Computed net spin moment per atom and density across crystals that contain iron

Calculated net spin moment per atom and density are given for 18 crystals that contain iron, using PBEsol as implemented in Quantum ESPRESSO. The formula alone determines the mean atomic mass listed in the table.

\begin{tabular}{lrrr}
\hline
crystal & net moment per atom (μB) & mean atomic mass (u) & density (g/cm³) \\
\hline
MgFeO3 (R-3) & 0.4 & 25.6 & 4.5 \\
Ca3FeN3 (P6\_3/m) & 0.0 & 31.2 & 3.4 \\
CaFeO2 (P4/mmm) & 0.7 & 32.0 & 4.7 \\
Fe5CoNi2B8 (Pm) & 0.2 & 33.9 & 7.3 \\
FeCoP (Pnma) & 0.7 & 48.6 & 7.7 \\
Hf2NbFeO8 (Cmm2) & 0.4 & 52.8 & 7.5 \\
V2FeRu (P4/mmm) & 0.3 & 64.7 & 8.7 \\
Fe2NiPd (P4/mmm) & 1.6 & 69.2 & 9.5 \\
MnFeNi9Pt (P3m1) & 1.0 & 69.5 & 10.4 \\
Fe2Pd (Immm) & 2.0 & 72.7 & 9.5 \\
MnFeCo3Pd3 (R-3m) & 1.6 & 75.9 & 10.0 \\
Y6Fe3Cu (P-3) & 0.1 & 76.5 & 5.9 \\
Fe2Co4GePb (P4/mmm) & 1.2 & 78.4 & 10.6 \\
Sc2TaNbFe2Ru2 (P4mm) & 0.0 & 84.7 & 9.4 \\
Fe3CoAu2 (P3m1) & 1.6 & 103.4 & 12.7 \\
MnFePd9Pt (P3m1) & 0.8 & 105.3 & 12.2 \\
Fe2Co3Pt3 (P4mm) & 1.5 & 109.2 & 14.5 \\
FePt (R-3m) & 1.6 & 125.5 & 15.4 \\
\hline
\end{tabular}

Crystals that contain palladium (4 in total) have a mean net spin moment per atom of 1.5 μB, against 0.7 μB for the others. Crystals with a larger net spin moment per atom tend to have a higher density as well. An exception is CaFeO2, whose net spin moment per atom of 0.7 μB exceeds that of Sc2TaNbFe2Ru2 (0.0 μB), yet whose density (4.7 g/cm³) is lower than that of Sc2TaNbFe2Ru2 (9.4 g/cm³). A further exception is Fe2Pd: its net spin moment per atom of 2.0 μB is larger than the 1.5 μB of Fe2Co3Pt3, yet its density of 9.5 g/cm³ is lower than that of Fe2Co3Pt3 (14.5 g/cm³).